Computed values: formation energy, band gap and effective electron mass of crystals of space group Immm that contain chlorine

Below you will find 15 crystals of space group Immm that contain chlorine. Their formation energy, band gap and effective electron mass were calculated with PBEsol, and VASP was the program used. Keep in mind that the mean atomic mass needs no calculation of this kind, since the formula already fixes it.

```
crystal      mean atomic mass (u)  formation energy (eV/atom)  band gap (eV)  electron mass (mₑ)
Ag5I2Cl3                     90.0                      −0.362           0.61               0.199
Ag5Br2Cl3                    80.6                      −0.401           0.59               0.219
KAg2Cl3                      60.2                      −0.913           1.45               0.324
Na3Ag2Cl5                    46.2                      −1.269           1.81               0.347
Na5Br2Cl3                    38.1                      −1.767           4.21               0.352
Cs5Br2Cl3                    93.1                      −1.964           4.41               0.387
Cs3BrCl2                     91.6                      −1.971           4.47               0.388
Rb5Br2Cl3                    69.3                      −1.927           4.41               0.395
Li2AgCl3                     38.0                      −1.372           2.50               0.421
K3Na2Cl5                     34.1                      −1.906           4.93               0.422
Rb2CdI3Cl                    99.9                      −1.339           1.87               0.424
Li5BrCl4                     25.6                      −1.830           5.51               0.432
Tl2BiAsCl8                   81.4                      −0.867           1.20               0.447
Li4AgBr2Cl3                  40.2                      −1.490           2.82               0.477
Rb2CdICl3                    73.8                      −1.488           2.39               0.478
```

As a general pattern, the formation energy tends to be lower where the band gap is larger. Some crystals may not follow it. Exceptions do occur, such as Li5BrCl4 compared with Cs5Br2Cl3. With 5.51 eV against 4.41 eV, Li5BrCl4 has the larger band gap, but its formation energy (−1.830 eV/atom) is higher than that of Cs5Br2Cl3 (−1.964 eV/atom). Here is another way to group the data. Taking only the 6 crystals that contain silver, the mean band gap is 1.63 eV. All the others give 3.71 eV. Looking down the column, Li5BrCl4 has the largest band gap in the table (5.51 eV), while Ag5Br2Cl3 has the smallest (0.59 eV).